# Calculated mean nearest-neighbour distance, formation energy and density of crystals that contain silicon

For 11 crystals that contain silicon we compute the mean nearest-neighbour distance, formation energy and density with PET-OMAD-S, using UPET, and collect the results in the table below. Unlike the other columns, the mean atomic mass requires no calculation, since the formula determines it. These calculations leave open whether each of the crystals can actually be made, and some are known only on paper.

| crystal | structure | mean nearest-neighbour distance (Å) | formation energy (eV/atom) | density (g/cm³) | mean atomic mass (u) |
|---|---|---|---|---|---|
| SiSnPb2 | P3m1 | 2.74 | 0.33 | 6.911 | 140.30 |
| Zr2HfTaSi4 | Pmmm | 2.66 | -0.52 | 8.048 | 81.78 |
| ZrHfSi2 | P2_1/c | 2.58 | -0.96 | 7.957 | 81.47 |
| TaVSiGe | Pmmm | 2.52 | -0.22 | 9.415 | 83.15 |
| TiMo2Si6 | C222 | 2.52 | -0.60 | 5.633 | 45.36 |
| Pt6SiGeSn | P-6 | 2.51 | -0.45 | 16.454 | 154.43 |
| TaIrSi | Pnma | 2.48 | -0.84 | 15.277 | 133.75 |
| Mg2SiSnAs4 | I-4 | 2.46 | -0.27 | 4.042 | 61.89 |
| Nb2SiC | Pmmn | 2.24 | -0.42 | 6.750 | 56.48 |
| Si9C | I-4 | 2.13 | 0.04 | 2.509 | 26.48 |
| HfSi5N8 | F-43m | 1.86 | -1.11 | 5.566 | 30.78 |

For the formation energy, SiSnPb2 marks the upper end of the table at 0.33 eV/atom, and HfSi5N8 marks the lower end at -1.11 eV/atom. The data reveal no systematic link between the formation energy and the density. Averaged over the 3 crystals that contain hafnium, the formation energy is -0.86 eV/atom. For the rest of the table it is -0.30 eV/atom.